Calculated band gaps for crystals that contain oxygen

Here we list band gaps for 11 crystals that contain oxygen. The calculations used PBE+SOC and were run in GPAW. Structure relaxation was done with PBEsol prior to the calculations listed here. Note on mean atomic mass: it is derived from the formula alone.

\begin{tabular}{lrr}
\hline
crystal & band gap (eV) & mean atomic mass (u) \\
\hline
ScNbO4 (P-4m2) & 1.9 & 34 \\
HfO2 (I4\_1/amd) & 4.4 & 70 \\
GaIn3O6 (R3) & 1.4 & 51 \\
HfO2 (P4\_2/nmc) & 4.7 & 70 \\
Sc3GaO6 (R3) & 4.4 & 30 \\
NaLiNb2O6 (R3) & 3.1 & 31 \\
Li2TaNbO6 (R3) & 3.4 & 38 \\
HfTiO4 (I-4m2) & 2.3 & 48 \\
BaTiO3 (P4mm) & 1.9 & 47 \\
WO3 (P4/nmm) & 0.5 & 58 \\
SiGeO4 (F-43m) & 4.3 & 27 \\
\hline
\end{tabular}

The band gap is largest for HfO2 (P4_2/nmc) and smallest for WO3. The values are 4.7 eV and 0.5 eV. The mean atomic mass does not follow the band gap in any clear way in these data.